The table below lists the density and lattice parameter a of 9 crystals of space group P-43m, all calculated with CHGNet 0.3.0 in the chgnet package.

```
crystal,density (g/cm³),a (Å)
Ge7Sn,5.133,5.88
In4As3P,5.145,6.13
Ge7C,5.343,5.45
AlIn3P4,4.198,5.81
Si3Ge4Sn,4.303,5.75
Si7C,2.513,5.17
In4Sb3As,5.393,6.52
MnInF4,3.598,4.84
GaIn3As4,5.283,6.08
```

The density ranges from 2.513 g/cm³ for Si7C up to 5.393 g/cm³ for In4Sb3As. As a rule, a higher density goes along with a larger lattice parameter a in this table, though it doesn't hold for every pair. It doesn't hold for Ge7C and Ge7Sn. With 5.343 g/cm³ against 5.133 g/cm³, Ge7C has the higher density of the two, yet its lattice parameter a (5.45 Å) is smaller than that of Ge7Sn (5.88 Å). For the 3 crystals that contain arsenic, the mean density is 5.274 g/cm³. For all the others it is 4.181 g/cm³.